**Computed band gap and electron affinity of films with (010) faces**

All 10 films with (010) faces in the table were calculated in GPAW 26.7.0 with PW91, and the band gap and electron affinity given are the resulting values. Structures were not relaxed in these runs but taken from a prior relaxation with PBE.

```
crystal             crystal structure                     film  band gap (eV)  electron affinity (eV)
Sc2GeTe2Se2(010)                 Imm2                    8.7 Å          0.680                    4.22
MgZnCd2Te4(010)                    Cm                    9.2 Å          1.711                    3.76
GaInAsP(010)                       Cm                    4.1 Å          1.750                    3.50
ZnCd2SeS2(010)                   Imm2                    8.3 Å          1.492                    4.35
Mg2TeS(010)                        Cm                    6.5 Å          2.427                    3.30
ZnCd3Te2Se2(010)                   Cm                    4.4 Å          2.188                    3.39
Al2GaAs2P(010)                      –   12 Å, P at the surface          1.081                    4.23
K6Au6Ge3Se8S4(010)                  –   10 Å, S at the surface          1.497                    3.58
K2Au2GeSe4(010)                     –  10 Å, Se at the surface          1.426                    3.61
Sb4Te3S3(010)                    C2/m                    4.1 Å          1.581                    3.38
```

A larger electron affinity tends to go with a smaller band gap, although not in every case. Comparing MgZnCd2Te4(010) and K6Au6Ge3Se8S4(010) shows an exception. The electron affinity is larger for MgZnCd2Te4(010) (3.76 eV) than for K6Au6Ge3Se8S4(010) (3.58 eV). The band gap, however, is larger for MgZnCd2Te4(010) (1.711 eV) than for K6Au6Ge3Se8S4(010) (1.497 eV). Of all the entries, ZnCd2SeS2(010) comes out with the largest electron affinity (4.35 eV) and Mg2TeS(010) with the smallest electron affinity (3.30 eV).